### Computed maximum atomic spin moment, density of states near the Fermi level, Fermi velocity and lattice parameter a across a set of crystals of the CsCl type

This table reports the maximum atomic spin moment, density of states near the Fermi level, Fermi velocity and lattice parameter a of 9 crystals of the CsCl type, calculated with vdW-DF-cx using SIESTA.

```
crystal	max. spin moment of an atom (μB)	DOS within 0.2 eV of the Fermi level (states/eV per atom)	mean Fermi velocity (×10⁵ m/s)	a (Å)
FeRu	2.5	1.345	3.865	2.930
FeRh	3.2	1.086	2.989	2.979
MnCo	2.7	0.901	3.143	2.822
MnNi	3.4	0.768	3.485	2.883
FeNi	2.8	1.607	2.615	2.820
VFe	0.9	1.352	2.783	2.847
HfV	1.6	1.539	3.125	3.277
RuMo	0.0	2.191	3.273	3.092
CoRu	1.3	1.780	3.073	2.896
```

Across the table, the density of states near the Fermi level ranges from 0.768 states/eV per atom for MnNi to 2.191 states/eV per atom for RuMo. There is a general tendency for the maximum atomic spin moment to be smaller where the density of states near the Fermi level is higher. An exception is FeNi: its density of states near the Fermi level (1.607 states/eV per atom) is higher than that of FeRu (1.345 states/eV per atom), yet its maximum atomic spin moment, 2.8 μB, is larger than that of FeRu (2.5 μB).